This table gives calculated minimum direct gaps for 10 crystals of three elements. The calculations used LDA and were run in CP2K. The crystal structures were relaxed beforehand with PBE. Unlike the other columns, the mean atomic mass needs no calculation. The formula gives it.

```
crystal  structure  minimum direct gap (eV)  mean atomic mass (u)
ScIn3O6      P-3m1                     1.09                    49
GaIn3P4         Cm                     0.24                    67
LaYO3         Pnma                     4.69                    55
ZrSi2O6       C222                     5.09                    27
Sc3AlN4       R-3m                     1.41                    27
ScInO3        C2/m                     2.90                    42
YAl3N4        C2/m                     2.12                    28
V3Al3N8       R-3m                     0.35                    25
K2NaCl3     I4/mmm                     4.42                    35
MgZnTe2     Pmc2_1                     1.37                    86
```

In this set, the minimum direct gap and the mean atomic mass seem to vary independently of each other.